## Computed mean nearest-neighbour distance and surface energy for a set of films with (10-10) faces

The table below gives the mean nearest-neighbour distance and surface energy for 15 films with (10-10) faces. All values were obtained from SevenNet-0 calculations carried out in SevenNet.

```
crystal            crystal structure    film  mean nearest-neighbour distance (Å)  surface energy (J/m²)
ScHf2C3(10-10)                 P-3m1   5.7 Å                                 2.18                   3.49
ZrTi2N3(10-10)                 P-3m1   5.4 Å                                 1.99                   2.23
AlN(10-10)                  wurtzite   8.1 Å                                 1.83                   2.06
Al3Ni2(10-10)                  P-3m1   7.0 Å                                 2.37                   1.71
ScGaN2(10-10)                   R-3m   4.5 Å                                 1.95                   1.64
WN(10-10)                   wurtzite   5.0 Å                                 1.94                   1.26
Mg3Zn2CdO6(10-10)               P31m  14.9 Å                                 1.98                   1.07
AgAu(10-10)                     R-3m   4.2 Å                                 2.85                   0.82
ZnS(10-10)                    P6_3mc   7.7 Å                                 2.24                   0.76
NaSrP(10-10)                   P-62m  13.3 Å                                 2.93                   0.53
Si2GeC(10-10)                 P6_3mc  14.7 Å                                 2.02                   0.38
CoSe(10-10)                NiAs type   9.2 Å                                 2.39                   0.31
InSb(10-10)                 wurtzite  11.9 Å                                 2.84                   0.29
TlBiTe2(10-10)                  R-3m   4.0 Å                                 3.09                   0.25
PdTe2(10-10)               CdI2 type  14.2 Å                                 2.69                   0.16
```

For the majority of entries, a crystal whose mean nearest-neighbour distance is larger than that of another has a lower surface energy. Comparing ScHf2C3(10-10) and WN(10-10) shows a deviation from this behaviour, since ScHf2C3(10-10) combines a larger mean nearest-neighbour distance (2.18 Å against 1.94 Å) with a surface energy that is higher (3.49 J/m² against 1.26 J/m²).